Results for crystals that contain sulfur, mean nearest-neighbour distance, net spin moment per atom and minimum optical phonon frequency

For 7 crystals that contain sulfur I computed the mean nearest-neighbour distance, net spin moment per atom and minimum optical phonon frequency with PBE in the unnamed plane-wave code, and the results are collected in the table below.

```
crystal   structure  mean nearest-neighbour distance (Å)  net moment per atom (μB)  min. optical phonon at Γ (cm⁻¹)
MoSn3S8        R-3m                               2.5201                     0.161                           -44.13
VSnS4          Imma                               2.4245                     0.164                          -139.01
CrAgS2          R3m                               2.4131                     0.750                            30.23
CuSO4         F-43m                               1.5591                     0.167                          -134.10
NaNdS2         R-3m                               2.8672                     0.750                           108.76
Eu2TeS       P4/mmm                               3.1175                     3.494                            44.62
La4NiS6O     P6_3mc                               2.5168                     0.167                            12.86
```

As a rough rule in this table, the minimum optical phonon frequency is higher for crystals whose net spin moment per atom is larger, although not every pair follows it. The trend breaks for VSnS4 relative to MoSn3S8, where a larger net spin moment per atom (0.164 μB rather than 0.161 μB) comes with a minimum optical phonon frequency that is lower, namely -139.01 cm⁻¹ rather than -44.13 cm⁻¹. NaNdS2 has the highest minimum optical phonon frequency in the table at 108.76 cm⁻¹, while VSnS4 has the lowest at -139.01 cm⁻¹.

In the phonon table, any negative frequency should be read as an imaginary one. An imaginary frequency means the structure is not stable in this form.